The mean nearest-neighbour distance, density of states near the Fermi level and surface energy of 13 films that contain germanium are given in the table below. None of these values is measured: each was calculated with r2SCAN in VASP.

<table>
<tr><th>crystal</th><th>crystal structure</th><th>film</th><th>mean nearest-neighbour distance (Å)</th><th>DOS within 0.2 eV of the Fermi level (states/eV per atom)</th><th>surface energy (J/m²)</th></tr>
<tr><td>Ti2SiGe(100)</td><td>Pmn2_1</td><td>7.3 Å</td><td>2.489</td><td>0.60</td><td>1.7</td></tr>
<tr><td>TiSiGe(001)</td><td>P2/c</td><td>4.2 Å</td><td>2.488</td><td>0.46</td><td>1.7</td></tr>
<tr><td>HfTiSi3Ge(100)</td><td>C2</td><td>4.3 Å</td><td>2.476</td><td>0.46</td><td>1.4</td></tr>
<tr><td>Ni3Ge(111)</td><td>Cu3Au type</td><td>10.2 Å</td><td>2.473</td><td>1.06</td><td>1.8</td></tr>
<tr><td>PdRuSiGe(100)</td><td>P2_1</td><td>9.6 Å</td><td>2.462</td><td>0.35</td><td>1.4</td></tr>
<tr><td>Pt2SiGe(100)</td><td>Pmma</td><td>9.8 Å</td><td>2.445</td><td>0.16</td><td>0.6</td></tr>
<tr><td>Pd2SiGe(010)</td><td>Pmc2_1</td><td>12.3 Å</td><td>2.441</td><td>0.40</td><td>1.6</td></tr>
<tr><td>TiNiSiGe(100)</td><td>Pmn2_1</td><td>7.7 Å</td><td>2.406</td><td>0.47</td><td>1.2</td></tr>
<tr><td>NiPdGe2(010)</td><td>Pmc2_1</td><td>12.0 Å</td><td>2.400</td><td>0.46</td><td>1.6</td></tr>
<tr><td>Cu2GeSe3(100)</td><td>Imm2</td><td>7.9 Å</td><td>2.353</td><td>0.11</td><td>0.3</td></tr>
<tr><td>CoNiGe2(010)</td><td>Pmn2_1</td><td>10.6 Å</td><td>2.331</td><td>0.73</td><td>2.4</td></tr>
<tr><td>Si2GeSnC2(11-20)</td><td>P3m1</td><td>5.2 Å</td><td>1.951</td><td>0.29</td><td>1.0</td></tr>
<tr><td>Si3GeC2(100)</td><td>I-4m2</td><td>4.9 Å</td><td>1.948</td><td>0.28</td><td>1.6</td></tr>
</table>

Crystals whose density of states near the Fermi level is higher mostly turn out to have a higher surface energy as well. TiNiSiGe(100) and Pd2SiGe(010) are a case where the tendency fails, since TiNiSiGe(100) has the higher density of states near the Fermi level (0.47 states/eV per atom compared with 0.40 states/eV per atom) but a surface energy that is lower (1.2 J/m² compared with 1.6 J/m²).